**Table of band gap and mean nearest-neighbour distance for crystals that contain silver**

Here we look at 10 crystals that contain silver. Their band gap and mean nearest-neighbour distance were calculated in VASP 6.6.1 with MS0, and the table below shows the results.

```
crystal             band gap (eV)  mean nearest-neighbour distance (Å)
AlAgS2 (P6_3/mmc)           2.304                               2.3661
AgPN2 (I-42d)               2.175                               1.8278
Ag3PS4 (I-42m)              1.509                               2.2464
Al2AgAsSe2 (I-4m2)          1.436                               2.4708
Sc2AgAsSe2 (I-4m2)          1.259                               2.6154
InCd2AgSe4 (I-42m)          0.539                               2.6290
GaAgTe2 (I-42d)             0.430                               2.6696
In2AgAsSe2 (I-4m2)          0.000                               2.6377
AgBiTe2 (R-3m)              0.000                               3.0057
AgBiTe2 (P4/mmm)            0.000                               3.0662
```

The mean nearest-neighbour distance is largest for AgBiTe2 (P4/mmm), at 3.0662 Å, and smallest for AgPN2, at 1.8278 Å. If you plot the band gap against the mean nearest-neighbour distance, most points follow a falling trend, so a larger mean nearest-neighbour distance usually means a smaller band gap. Not every pair follows the trend. Compare AlAgS2 and AgPN2: the mean nearest-neighbour distance is 2.3661 Å for AlAgS2 and 1.8278 Å for AgPN2, while the band gap is 2.304 eV and 2.175 eV, so here the band gap is larger for the crystal whose mean nearest-neighbour distance is larger.